Calculated band gap, volume per atom and density of crystals that contain silicon

The table lists the band gap, volume per atom and density of 8 crystals that contain silicon, calculated with PBE+U in SIESTA 5.4.2. The column for the mean atomic mass is derived from the chemical formula of each crystal.

<table>
<tr><th>crystal</th><th>structure</th><th>band gap (eV)</th><th>volume per atom (Å³)</th><th>mean atomic mass (u)</th><th>density (g/cm³)</th></tr>
<tr><td>TiSiO4</td><td>F-43m</td><td>4.06</td><td>21.352</td><td>23.32</td><td>1.8</td></tr>
<tr><td>TiSiO4</td><td>C2</td><td>3.84</td><td>17.271</td><td>23.32</td><td>2.2</td></tr>
<tr><td>SiCO4</td><td>F-43m</td><td>5.77</td><td>13.780</td><td>17.35</td><td>2.1</td></tr>
<tr><td>Si2GeO6</td><td>C2</td><td>4.28</td><td>12.962</td><td>24.98</td><td>3.2</td></tr>
<tr><td>SiO2</td><td>P3_121</td><td>5.73</td><td>12.774</td><td>20.03</td><td>2.6</td></tr>
<tr><td>TiSiO4</td><td>Cmcm</td><td>1.98</td><td>11.311</td><td>23.32</td><td>3.4</td></tr>
<tr><td>Si2GeSnO8</td><td>Immm</td><td>1.64</td><td>9.756</td><td>31.29</td><td>5.3</td></tr>
<tr><td>SiGeO4</td><td>Cmmm</td><td>2.20</td><td>9.012</td><td>27.45</td><td>5.1</td></tr>
</table>

In general, a higher mean atomic mass goes with a smaller band gap in this table, although the relation does not hold for every pair. An exception to this tendency is Si2GeO6: its mean atomic mass is higher than that of TiSiO4 (C2) (24.98 u against 23.32 u), yet its band gap is larger (4.28 eV against 3.84 eV).